**Computed values of mean nearest-neighbour distance, density and maximum atomic spin moment for crystals that contain manganese**

The table lists the mean nearest-neighbour distance, density and maximum atomic spin moment of 7 crystals that contain manganese, calculated with vdW-DF in SIESTA 5.4.2. The mean atomic mass is not a result of the calculations. It follows from the chemical formula. Whether each of these crystals can be prepared is not determined by such calculations. Some are known only as theoretical structures.

```
crystal            mean nearest-neighbour distance (Å)  density (g/cm³)  max. spin moment of an atom (μB)  mean atomic mass (u)
MnZn3 (P6_3/mmc)                                  2.72            7.099                              3.35                  62.8
Mn2BiSbO6 (Cm)                                    2.03            6.630                              3.76                  53.7
Li2TaMn3O8 (C2/m)                                 1.95            5.035                              3.56                  34.8
Li2Mn3SbO8 (C2/m)                                 1.97            4.343                              3.57                  30.6
Li2NbMn3O8 (C2/m)                                 1.95            4.133                              3.53                  28.5
Li2VMn3O8 (C2/m)                                  1.93            4.011                              3.33                  25.5
V2Mn2O7 (C2/m)                                    1.81            3.712                              4.39                  29.4
```

Where the mean nearest-neighbour distance is larger, the density is mostly higher too. Li2Mn3SbO8 and Li2TaMn3O8 are one exception. Li2Mn3SbO8 has the larger mean nearest-neighbour distance of the two, 1.97 Å compared with 1.95 Å, while its density, 4.343 g/cm³, is lower than that of Li2TaMn3O8, 5.035 g/cm³.

The density ranges from 3.712 g/cm³ for V2Mn2O7 to 7.099 g/cm³ for MnZn3. For the 4 crystals that contain lithium, the density averages 4.380 g/cm³. The remaining crystals average 5.814 g/cm³.